## Summary of density, lattice thermal conductivity at 300 K and Young's modulus for crystals of space group P3m1 that contain selenium

Below are 10 crystals of space group P3m1 that contain selenium. Their density, lattice thermal conductivity at 300 K and Young's modulus were calculated using PBEsol as implemented in VASP. The mean atomic mass follows from the formula alone and needs no calculation.

```
crystal,density (g/cm³),lattice thermal conductivity at 300 K (W/(m K)),mean atomic mass (u),Young's modulus (GPa)
MgHgSe2,5.761,2.07,95.71,37.7
Cd2HgSe3,6.430,2.27,110.39,40.2
MgCdHgSe3,5.721,1.89,95.70,40.3
MgCd2Se3,4.886,4.94,81.01,41.4
MgCdSeS,4.058,9.16,61.94,43.3
Mg2SeS,2.731,14.15,39.91,44.3
InCuSe2,5.795,5.02,84.08,50.1
MgZn2TeSe2,4.767,6.45,73.43,53.1
MgBeSe2,3.723,15.22,47.81,61.4
MgZn3Se4,4.777,10.98,67.04,62.2
```

On the whole, the mean atomic mass is lower where the lattice thermal conductivity at 300 K is higher. One exception is Cd2HgSe3, whose lattice thermal conductivity at 300 K of 2.27 W/(m K) is higher than the 1.89 W/(m K) of MgCdHgSe3, whilst its mean atomic mass, 110.39 u, is higher than 95.70 u. MgBeSe2 has the highest lattice thermal conductivity at 300 K in the table (15.22 W/(m K)), and MgCdHgSe3 the lowest lattice thermal conductivity at 300 K (1.89 W/(m K)). Splitting the table, the 3 crystals that contain mercury give a mean lattice thermal conductivity at 300 K of 2.08 W/(m K), the remainder 9.42 W/(m K).